For 8 crystals of space group Pmmm that contain aluminium, the density, electron–phonon coupling constant, mean nearest-neighbour distance and density of states near the Fermi level given below were calculated with PBEsol in the unnamed plane-wave code.

```
crystal     density (g/cm³)  electron–phonon coupling λ  mean nearest-neighbour distance (Å)  DOS within 0.2 eV of the Fermi level (states/eV per atom)
TiTaAl2                 7.3                       0.461                               2.7955                                                        0.6
TiAl3                   3.4                       0.289                               2.7103                                                        0.5
Al4CoNi2Rh              6.7                       0.234                               2.4791                                                        0.5
Al4CoNi2Cu              6.1                       0.304                               2.4735                                                        0.5
Al4CoNi2Ir              8.2                       0.229                               2.4803                                                        0.5
Al5Cu                   3.6                       0.455                               2.7138                                                        0.3
Al3Ag                   4.8                       0.462                               2.8116                                                        0.3
AlCu3                   7.5                       0.234                               2.5305                                                        0.3
```

- Crystals with a larger electron–phonon coupling constant tend to have a larger mean nearest-neighbour distance as well.
- Compared with AlCu3, Al4CoNi2Cu has a larger electron–phonon coupling constant (0.304 against 0.234) but a smaller mean nearest-neighbour distance (2.4735 Å against 2.5305 Å), contrary to the trend.
- Splitting the table into the 3 crystals that contain nickel and the rest gives a mean electron–phonon coupling constant of 0.256 for the first group and 0.380 for the second.

Whether every crystal listed here can actually be made is not settled by such calculations, and some are known only on paper.